**Calculated density of states near the Fermi level, band gap, mean nearest-neighbour distance and work function for films that contain tellurium**

The table below holds density of states near the Fermi level, band gap, mean nearest-neighbour distance and work function for 11 films that contain tellurium. All values were calculated with PBEsol using VASP 6.6.1.

```
crystal            crystal structure                     film  DOS within 0.2 eV of the Fermi level (states/eV per atom)  band gap (eV)  mean nearest-neighbour distance (Å)  work function (eV)
GaIn2Te2Se(11-20)               P3m1                    6.3 Å                                                       0.18           0.00                               2.7694               4.611
Te5Se2(0001)                       –  14 Å, Se at the surface                                                       0.38           0.00                               2.6738               5.010
InTe(001)                  rock salt                   12.3 Å                                                       0.41           0.00                               3.0166               4.373
GaIn2Te3(100)                   C2/m                   19.2 Å                                                       0.43           0.00                               2.9338               4.372
CuTe(110)                  rock salt                    9.5 Å                                                       0.47           0.00                               2.6185               4.670
ZrWTe8(100)                     P422                   19.4 Å                                                       0.52           0.00                               2.8408               4.858
Au2SnTe3(100)                   Imm2                    9.1 Å                                                       0.57           0.00                               2.6708               4.945
NiTe(10-10)                NiAs type                   10.3 Å                                                       0.58           0.00                               2.5668               4.676
Cr2SbTe(11-20)                 P-6m2                    4.0 Å                                                       0.59           0.00                               2.6515               4.556
Ni4Te3S(10-10)                     –   14 Å, S at the surface                                                       0.66           0.00                               2.5314               5.313
ZnNiAs2Te2(100)               Pmn2_1                    6.5 Å                                                       0.75           0.00                               2.4164               4.514
```

Of all entries, InTe(001) has the largest mean nearest-neighbour distance and ZnNiAs2Te2(100) the smallest (3.0166 Å and 2.4164 Å). In most rows a higher density of states near the Fermi level goes with a smaller mean nearest-neighbour distance. InTe(001) vs GaIn2Te2Se(11-20): the density of states near the Fermi level of InTe(001) is higher (0.41 states/eV per atom vs 0.18 states/eV per atom), its mean nearest-neighbour distance larger (3.0166 Å vs 2.7694 Å). Contrary to the trend. GaIn2Te3(100) against Te5Se2(0001) is a further case. The density of states near the Fermi level of GaIn2Te3(100) is higher (0.43 states/eV per atom against 0.38 states/eV per atom), while its mean nearest-neighbour distance, at 2.9338 Å, is larger than the 2.6738 Å found for Te5Se2(0001).